Below are mean nearest-neighbour distance and surface energy for 7 films with (11-20) faces. They come from calculations with MACE-MPA-0, carried out in MACE.

```json
[
  {"crystal": "LiBC(11-20)", "crystal structure": "P6_3/mmc", "film": "8.2 Å", "mean nearest-neighbour distance (Å)": 1.76, "surface energy (J/m²)": 2.726},
  {"crystal": "HfMoC(11-20)", "crystal structure": "P3m1", "film": "4.7 Å", "mean nearest-neighbour distance (Å)": 2.09, "surface energy (J/m²)": 2.529},
  {"crystal": "Nb2AlC(11-20)", "crystal structure": "P6_3/mmc", "film": "7.8 Å", "mean nearest-neighbour distance (Å)": 2.29, "surface energy (J/m²)": 2.319},
  {"crystal": "Co2NiPd(11-20)", "crystal structure": "R-3m", "film": "6.4 Å", "mean nearest-neighbour distance (Å)": 2.41, "surface energy (J/m²)": 1.983},
  {"crystal": "HfTiN2(11-20)", "crystal structure": "P-6m2", "film": "8.9 Å", "mean nearest-neighbour distance (Å)": 2.10, "surface energy (J/m²)": 1.971},
  {"crystal": "Ag(11-20)", "crystal structure": "R-3m", "film": "7.2 Å", "mean nearest-neighbour distance (Å)": 2.86, "surface energy (J/m²)": 0.832},
  {"crystal": "MgCdSeS(11-20)", "crystal structure": "P3m1", "film": "6.3 Å", "mean nearest-neighbour distance (Å)": 2.48, "surface energy (J/m²)": 0.388}
]
```

The largest mean nearest-neighbour distance in the table belongs to Ag(11-20) (2.86 Å), the smallest to LiBC(11-20) (1.76 Å). On the whole, the mean nearest-neighbour distance falls as the surface energy rises: where the surface energy is higher, the mean nearest-neighbour distance is mostly smaller. For Nb2AlC(11-20) and HfTiN2(11-20) the order is different: Nb2AlC(11-20) has the higher surface energy (2.319 J/m² versus 1.971 J/m²), while its mean nearest-neighbour distance (2.29 Å) is larger than that of HfTiN2(11-20) (2.10 Å).